In this exercise we work with 12 crystals that contain zirconium, whose minimum optical phonon frequency and density of states near the Fermi level were computed at the r2SCAN level in the unnamed plane-wave code.

| crystal | structure | min. optical phonon at Γ (cm⁻¹) | DOS within 0.2 eV of the Fermi level (states/eV per atom) |
|---|---|---|---|
| ZrVMo2 | P2/m | 135.1 | 1.09 |
| Zr3MoN4 | P-6m2 | 82.8 | 0.51 |
| ZrTaGe2 | R-3m | 123.6 | 0.50 |
| ZrVC2 | P4/mmm | −78.6 | 0.47 |
| Zr2TiNbN4 | P4/mmm | 150.3 | 0.41 |
| ZrHfN | Cmmm | 28.8 | 0.41 |
| ZrHfNb2N4 | P-6m2 | 85.1 | 0.37 |
| Zr2HfTiN4 | I-4m2 | 131.4 | 0.36 |
| Zr3HfN4 | Cmmm | 130.3 | 0.33 |
| Zr2HfN3 | I4/mmm | 143.0 | 0.29 |
| Zr2TaSbN4 | P-6m2 | −78.2 | 0.27 |
| ZrHf2CN2 | P-3m1 | 117.0 | 0.27 |

Within this table, minimum optical phonon frequency and density of states near the Fermi level show no clear relation. Of all entries, Zr2TiNbN4 shows the highest minimum optical phonon frequency (150.3 cm⁻¹), while ZrVC2 shows the lowest (−78.6 cm⁻¹).

In the table, a negative frequency stands for an imaginary one. An imaginary frequency means that the structure is not stable in this form.